The table lists 6 point defects in crystals that contain potassium with their maximum atomic spin moment and change in volume per atom. All values were calculated with PBEsol in VASP 6.6.1.

| crystal | crystal structure | defect | max. spin moment of an atom (μB) | change in volume (%) |
|---|---|---|---|---|
| KI | rock salt | Pb-doped, cell of 32 atoms | 0.3 | -0.3 |
| K2PtI6 | P4/mnc | Te-doped, cell of 36 atoms | 0.4 | -0.1 |
| KNaI2 | R-3m | Te-doped, cell of 28 atoms | 0.4 | 0.1 |
| K3TaNb2O9 | Cm | 5.56% N | 0.4 | 0.7 |
| K6BrCl5 | C2/m | 10% S | 0.5 | 0.7 |
| K5NaSb2O8 | P2 | 6.25% N | 0.6 | 1.1 |

The change in volume per atom and the maximum atomic spin moment tend to rise together. Where the change in volume per atom is larger, the maximum atomic spin moment is mostly larger too. Consider the 3 crystals that contain iodine. Their mean change in volume per atom is -0.1 %. The remaining crystals average 0.8 %.